Below you find the maximum gap near the Fermi level, change in volume per atom and distance to the site's neighbours of 11 point defects in crystals that contain phosphorus. None of these values were measured. They were calculated with PBE in VASP.

| crystal | crystal structure | defect | max. gap near the Fermi level (eV) | change in volume (%) | mean distance to neighbours (Å) |
|---|---|---|---|---|---|
| SrHgPBr | Pmm2 | Sb-doped, cell of 32 atoms | 0.652 | 1.23 | 2.728 |
| Al2InAsP2 | Cm | 25% Se | 0.538 | 3.54 | 2.655 |
| Ga2AsP | Cm | 12.5% S | 0.608 | 1.34 | 2.495 |
| Al3GaP2N2 | Pm | Se-doped, cell of 32 atoms | 0.588 | 1.12 | 2.482 |
| ZnP2 | P2_1/c | 12.5% Ag | 0.721 | 0.75 | 2.481 |
| GaP | zinc blende | 12.5% Mg | 1.282 | 2.17 | 2.463 |
| Al2AsP | R3m | Ge-doped, cell of 28 atoms | 1.103 | 0.33 | 2.457 |
| GaAlP2 | P-4m2 | C-doped, cell of 32 atoms | 1.533 | -3.20 | 2.021 |
| AlP | wurtzite | C-doped, cell of 36 atoms | 1.933 | -2.96 | 2.009 |
| Ba3Zn3P2TeO14 | P321 | As-doped, cell of 46 atoms | 2.724 | 1.26 | 1.723 |
| Al3B2As3P2 | R3m | C-doped, cell of 30 atoms | 0.693 | -3.73 | 1.572 |

The maximum gap near the Fermi level is largest for As-doped Ba3Zn3P2TeO14. Its value is 2.724 eV. The maximum gap near the Fermi level is smallest for Al2InAsP2 with 25% Se. Its value is 0.538 eV. The maximum gap near the Fermi level and the distance to the site's neighbours tend to move in opposite directions. Where the maximum gap near the Fermi level is larger, the distance to the site's neighbours is usually smaller. A few crystals may not follow this. Here is one exception. The maximum gap near the Fermi level of GaP with 12.5% Mg is 1.282 eV, and that of C-doped Al3B2As3P2 is 0.693 eV. So GaP with 12.5% Mg has the larger maximum gap near the Fermi level. But the distance to the site's neighbours of GaP with 12.5% Mg is larger: 2.463 Å, compared with 1.572 Å for C-doped Al3B2As3P2. Now split the table into two groups. 4 crystals contain arsenic. Their mean maximum gap near the Fermi level is 0.736 eV. The remaining crystals have a mean maximum gap near the Fermi level of 1.348 eV.